Calculations with optB88-vdW in CP2K supplied the lattice parameters a shown for the 10 crystals of space group Fm-3m that contain fluorine in this table. No calculation lies behind the mean atomic mass, which is determined by the composition given in the formula.

| crystal | mean atomic mass (u) | a (Å) |
|---|---|---|
| Cs2TeBrF6 | 59 | 9.943 |
| Rb2TeBrF6 | 49 | 9.805 |
| K2TeBrF6 | 40 | 9.782 |
| Cs2SeBrF6 | 54 | 9.604 |
| Cs2SBrF6 | 49 | 9.410 |
| LuYF6 | 47 | 8.651 |
| K2NaInF6 | 33 | 8.595 |
| K2NaScF6 | 26 | 8.440 |
| K2NaRhF6 | 32 | 8.360 |
| K2NaAlF6 | 24 | 8.112 |

No crystal here exceeds Cs2TeBrF6 in lattice parameter a, and none falls below K2NaAlF6, whose value of 8.112 Å compares with 9.943 Å for Cs2TeBrF6. Sorting the table by mean atomic mass shows the lattice parameter a changing in the same direction in most cases, if not in all. Among the crystals that break the pattern are Cs2SBrF6 and K2TeBrF6, where a higher mean atomic mass for Cs2SBrF6 (49 u against 40 u) goes with a smaller lattice parameter a (9.410 Å against 9.782 Å). For K2TeBrF6 9.782 Å, Rb2TeBrF6 9.805 Å, Cs2TeBrF6 9.943 Å, the lattice parameter a climbs at every step as the changing element moves further down its group. A mean lattice parameter a of 9.709 Å is found for the 5 crystals that contain bromine, compared with 8.432 Å for all other entries.